Crystals of space group P4/mmm that contain silicon compared by volume per atom and density

For 13 crystals of space group P4/mmm that contain silicon, the following table gives the volume per atom and density as calculated with PET-OMat-S in UPET 0.3.1. The mean atomic mass is fixed by the formula, so it is not a calculated result like the rest.

```
crystal     volume per atom (Å³)  density (g/cm³)  mean atomic mass (u)
ZrHfRu4Si4                15.620            8.360                 78.63
Pt4SiGe                   16.435           14.836                146.84
TiNiSi2                   12.819            5.270                 40.68
HfSiN2                    11.248            8.658                 58.65
PtIrSi4                   15.880            8.708                 83.27
CuRuSi2                   13.024            7.037                 55.20
HfNiSi2                   14.337            8.494                 73.34
Ni3PtSi4                  12.098            8.296                 60.44
ZrNiSi2                   14.560            5.876                 51.52
ZrTaSi2                   18.224            7.480                 82.09
CoNi3Si8                  13.109            4.853                 38.31
Co2RuSi3                  11.452            7.327                 50.53
TaNbSi2                   17.209            7.961                 82.51
```

No crystal here goes above the density of Pt4SiGe, which is 14.836 g/cm³, or below that of CoNi3Si8, which is 4.853 g/cm³. The density and the mean atomic mass mostly go up together in this table: a higher density usually comes with a higher mean atomic mass. HfSiN2 goes against this: its density is higher than that of ZrTaSi2 (8.658 g/cm³ against 7.480 g/cm³), yet its mean atomic mass is lower (58.65 u against 82.09 u). For ZrTaSi2, the volume per atom is 18.224 Å³, while for HfSiN2 it is 11.248 Å³. That difference explains why ZrTaSi2 is less dense than HfSiN2 despite its heavier atoms, since density is the mean atomic mass divided by the volume per atom. The series TiNiSi2 5.270 g/cm³, ZrNiSi2 5.876 g/cm³, HfNiSi2 8.494 g/cm³ changes only one element, each time to the next one down the group, and the density goes up every time. The 3 crystals that contain platinum have a mean density of 10.613 g/cm³. The others average 7.132 g/cm³.